Crystals of four elements: effective hole mass, mean nearest-neighbour distance and minimum direct gap

For this exercise, 17 crystals of four elements were calculated with PBE+D3 in VASP 6.6.1, and the table gives their effective hole mass, mean nearest-neighbour distance and minimum direct gap.

\begin{tabular}{lrrrr}
\hline
crystal & structure & hole mass (mₑ) & mean nearest-neighbour distance (Å) & minimum direct gap (eV) \\
\hline
Cs2Sn2Br3Cl3 & P4mm & 0.06 & 3.0534 & 0.54 \\
Cs2Sn2Br3Cl3 & Pmmm & 0.06 & 3.0584 & 0.51 \\
Ga4TeSeS2 & P3m1 & 0.25 & 2.4485 & 0.38 \\
Al3SbAsP & P3m1 & 0.25 & 2.4557 & 0.61 \\
Ga4TeSe2S & P3m1 & 0.26 & 2.4724 & 0.60 \\
Al4TeSeS2 & P3m1 & 0.31 & 2.4458 & 1.22 \\
Al3Ga2InP6 & P31m & 0.31 & 2.3831 & 1.65 \\
Al4TeSe2S & P3m1 & 0.31 & 2.4795 & 1.35 \\
Cs2BaPbCl6 & P4/mmm & 0.37 & 3.1086 & 2.79 \\
Al4Te2SeS & P3m1 & 0.42 & 2.5247 & 1.15 \\
ZnBe3SeS3 & R3m & 0.44 & 2.1498 & 2.64 \\
Be3CdSeS3 & R3m & 0.47 & 2.1722 & 0.94 \\
Cd3Sn3Se5S & P3m1 & 0.84 & 2.7049 & 1.01 \\
Li2GePbS4 & I-4 & 0.97 & 2.3812 & 1.74 \\
LaIn2BiO6 & P-3m1 & 2.01 & 2.1886 & 2.36 \\
MgCdSn2O6 & R3 & 2.29 & 2.0845 & 1.77 \\
SrLaGaO4 & I4mm & 2.37 & 2.1158 & 3.58 \\
\hline
\end{tabular}

On the whole, a larger effective hole mass goes with a larger minimum direct gap in this table. Check Be3CdSeS3 and Al3Ga2InP6 for yourself. Be3CdSeS3 has the larger effective hole mass (0.47 mₑ, against 0.31 mₑ for Al3Ga2InP6), yet its minimum direct gap (0.94 eV) is smaller than that of Al3Ga2InP6 (1.65 eV). Likewise, Cd3Sn3Se5S and Cs2BaPbCl6 do not follow the tendency. For Cd3Sn3Se5S we find an effective hole mass of 0.84 mₑ and a minimum direct gap of 1.01 eV, for Cs2BaPbCl6 an effective hole mass of 0.37 mₑ and a minimum direct gap of 2.79 eV. So Cd3Sn3Se5S has the larger effective hole mass, while its minimum direct gap is smaller.